The table contains 20 crystals of space group Cm together with their Debye temperature, formation energy, shear modulus and mean nearest-neighbour distance, which were calculated with MACE-MPA-0 in MACE.

| crystal | elastic Debye temperature (K) | formation energy (eV/atom) | shear modulus (GPa) | mean nearest-neighbour distance (Å) |
|---|---|---|---|---|
| VW2SiGe5 | 477 | −0.096 | 128.33 | 2.6342 |
| GeSnS2 | 207 | −0.296 | 14.27 | 2.6212 |
| Ni3Sn2Sb2 | 286 | −0.214 | 43.40 | 2.6176 |
| AlGaIn4As6 | 238 | −0.284 | 23.46 | 2.5907 |
| ZnPb2Se2S | 110 | −0.522 | 6.60 | 2.5698 |
| MgZnSe2 | 250 | −0.979 | 19.61 | 2.5223 |
| Ga3InAs4 | 259 | −0.306 | 26.76 | 2.5099 |
| ZnHg2Se2S | 172 | −0.363 | 16.04 | 2.4867 |
| Si3Ge9Sn4 | 265 | 0.066 | 27.09 | 2.4836 |
| Zn4Cd2Se3S3 | 250 | −0.697 | 22.09 | 2.4366 |
| SnPbBiSbCl2O4 | 196 | −1.431 | 16.71 | 2.4312 |
| Co7PtSiGe7 | 394 | −0.296 | 69.94 | 2.3417 |
| Zr3NbWMoN6 | 512 | −0.945 | 105.25 | 2.2246 |
| Cs2Na2Sb2O5 | 142 | −1.588 | 5.87 | 2.1917 |
| Hf2Ti2NbN5 | 528 | −1.629 | 116.26 | 2.1618 |
| Zn6TeSO4 | 316 | −1.149 | 30.57 | 2.0969 |
| Ti2SnPb3O9 | 309 | −2.165 | 38.48 | 2.0230 |
| YAl2Ga4InN8 | 511 | −0.749 | 68.43 | 1.9549 |
| LaTa2AlO8 | 275 | −3.094 | 24.57 | 1.9326 |
| B6PN5 | 1296 | −0.722 | 185.25 | 1.6090 |

The shear modulus ranged from 5.87 GPa for Cs2Na2Sb2O5 to 185.25 GPa for B6PN5. I found that a higher shear modulus usually went together with a higher Debye temperature.

The trend was broken by VW2SiGe5 and Zr3NbWMoN6: although the shear modulus of VW2SiGe5 (128.33 GPa) was higher than that of Zr3NbWMoN6 (105.25 GPa), its Debye temperature (477 K) was lower than that of Zr3NbWMoN6 (512 K). Splitting the table into the 4 crystals that contain nitrogen and the rest gave a mean shear modulus of 118.80 GPa for the first group and 32.11 GPa for the second.